Crystals of space group P2: formation energy, mean nearest-neighbour distance and band gap from calculation

All values of formation energy, mean nearest-neighbour distance and band gap in this table come from PBEsol calculations performed with VASP on 13 crystals of space group P2.

```
crystal	formation energy (eV/atom)	mean nearest-neighbour distance (Å)	band gap (eV)
Hf2TiSi3O12	-3.07	1.689	4.35
SiGe3O8	-2.00	1.826	2.56
KNa5Sb2O8	-1.72	2.137	2.23
K3Na3Sb2O8	-1.64	2.173	2.03
Mg5ZnSeS5	-1.27	2.411	2.87
TiTaVSi6	-0.61	2.512	0.00
HfTiTa2Si8	-0.60	2.554	0.00
ZrTaVSi6	-0.57	2.539	0.00
HfTaVSi6	-0.57	2.535	0.00
HfTiMo2Si8	-0.56	2.530	0.00
ZrVSi4	-0.56	2.535	0.00
AgAu2PdSn16	-0.15	2.824	0.00
NiAuSn6Bi2	-0.10	2.744	0.00
```

Crystals with a larger mean nearest-neighbour distance tend to have a higher formation energy as well. This does not hold for HfTiTa2Si8 compared with HfTiMo2Si8. With a larger mean nearest-neighbour distance, 2.554 Å versus 2.530 Å, HfTiTa2Si8 nonetheless has a lower formation energy, -0.60 eV/atom versus -0.56 eV/atom. Among these crystals, AgAu2PdSn16 has the largest mean nearest-neighbour distance, 2.824 Å, and Hf2TiSi3O12 the smallest mean nearest-neighbour distance, 1.689 Å. Along the series TiTaVSi6 2.512 Å, ZrTaVSi6 2.539 Å, HfTaVSi6 2.535 Å, where one element moves down its group, the mean nearest-neighbour distance does not change in one direction throughout.